Crystals of space group P-3m1: band gaps

Using GPAW and SCAN, the band gaps were calculated for 10 crystals of space group P-3m1, as listed in the table below. The crystal structures were relaxed with PBE before these calculations. Keep in mind that the mean atomic mass comes straight from the formula, not from the calculations.

| crystal | mean atomic mass (u) | band gap (eV) |
|---|---|---|
| Sc2AlN3 | 26 | 0.9 |
| Rb2GeF6 | 40 | 6.5 |
| Sc2InN3 | 41 | 1.5 |
| MnMoP2 | 53 | 0.0 |
| Lu2ScZn9 | 82 | 0.0 |
| Mg2PbSe3 | 82 | 1.4 |
| CsInI2 | 125 | 2.7 |
| Cs2RbPb3I9 | 141 | 1.6 |
| CsTlI2 | 148 | 3.2 |
| Hf2Nb | 150 | 0.0 |

Sorting the crystals by mean atomic mass does not bring any clear order into the band gap. With a mean atomic mass of 148 u, CsTlI2 is very close to Hf2Nb at 150 u. In band gap, however, the two are well apart, at 3.2 eV and 0.0 eV.